**Silicon-doped crystals compared by distance to the site's neighbours, substitution energy, change in volume per atom and maximum gap near the Fermi level**

For 10 silicon-doped crystals we calculated distance to the site's neighbours, substitution energy, change in volume per atom and maximum gap near the Fermi level with PBEsol, using the unnamed code, and collected the results in the table.

```json
[
  {"crystal": "Ba2In2O5", "crystal structure": "Ima2", "defect": "Si-doped, cell of 36 atoms", "mean distance to neighbours (Å)": 1.98, "substitution energy (eV)": -2.184, "change in volume (%)": -2.9, "max. gap near the Fermi level (eV)": 0.7},
  {"crystal": "NbInO4", "crystal structure": "P2/c", "defect": "Si-doped, cell of 24 atoms", "mean distance to neighbours (Å)": 1.86, "substitution energy (eV)": -0.449, "change in volume (%)": -5.7, "max. gap near the Fermi level (eV)": 3.1},
  {"crystal": "MgGa2GeN4", "crystal structure": "I-4", "defect": "Si-doped, cell of 40 atoms", "mean distance to neighbours (Å)": 1.78, "substitution energy (eV)": -0.310, "change in volume (%)": -0.1, "max. gap near the Fermi level (eV)": 2.0},
  {"crystal": "ZnGeAs2", "crystal structure": "I-42d", "defect": "Si-doped, cell of 40 atoms", "mean distance to neighbours (Å)": 2.37, "substitution energy (eV)": -0.173, "change in volume (%)": -0.5, "max. gap near the Fermi level (eV)": 0.3},
  {"crystal": "Al2Ga4P5N", "crystal structure": "C2", "defect": "Si-doped, cell of 36 atoms", "mean distance to neighbours (Å)": 1.83, "substitution energy (eV)": 1.349, "change in volume (%)": -0.3, "max. gap near the Fermi level (eV)": 0.8},
  {"crystal": "AlGa5As3P3", "crystal structure": "Cm", "defect": "Si-doped, cell of 36 atoms", "mean distance to neighbours (Å)": 2.37, "substitution energy (eV)": 1.435, "change in volume (%)": -0.2, "max. gap near the Fermi level (eV)": 0.9},
  {"crystal": "CsAgC2", "crystal structure": "P4_2/mmc", "defect": "Si-doped, cell of 32 atoms", "mean distance to neighbours (Å)": 1.66, "substitution energy (eV)": 1.604, "change in volume (%)": 1.4, "max. gap near the Fermi level (eV)": 1.6},
  {"crystal": "AlGa5P6", "crystal structure": "C222", "defect": "Si-doped, cell of 24 atoms", "mean distance to neighbours (Å)": 2.38, "substitution energy (eV)": 1.748, "change in volume (%)": 0.7, "max. gap near the Fermi level (eV)": 1.1},
  {"crystal": "GaAl3N4", "crystal structure": "Pm", "defect": "Si-doped, cell of 32 atoms", "mean distance to neighbours (Å)": 1.79, "substitution energy (eV)": 2.638, "change in volume (%)": 0.2, "max. gap near the Fermi level (eV)": 3.4},
  {"crystal": "AlPO4", "crystal structure": "I-4", "defect": "Si-doped, cell of 30 atoms", "mean distance to neighbours (Å)": 1.64, "substitution energy (eV)": 4.421, "change in volume (%)": -1.3, "max. gap near the Fermi level (eV)": 5.5}
]
```

Crystals with a larger distance to the site's neighbours mostly have a smaller maximum gap near the Fermi level. The tendency does not hold for Si-doped AlGa5P6 and Si-doped Ba2In2O5. The distance to the site's neighbours of Si-doped AlGa5P6 is larger, at 2.38 Å against 1.98 Å, but its maximum gap near the Fermi level is larger: 1.1 eV against 0.7 eV. A close match in distance to the site's neighbours does not mean a close maximum gap near the Fermi level: Si-doped CsAgC2 (1.66 Å, 1.6 eV) and Si-doped AlPO4 (1.64 Å, 5.5 eV) show this. For the maximum gap near the Fermi level, the two ends of the table are Si-doped ZnGeAs2 at 0.3 eV and Si-doped AlPO4 at 5.5 eV.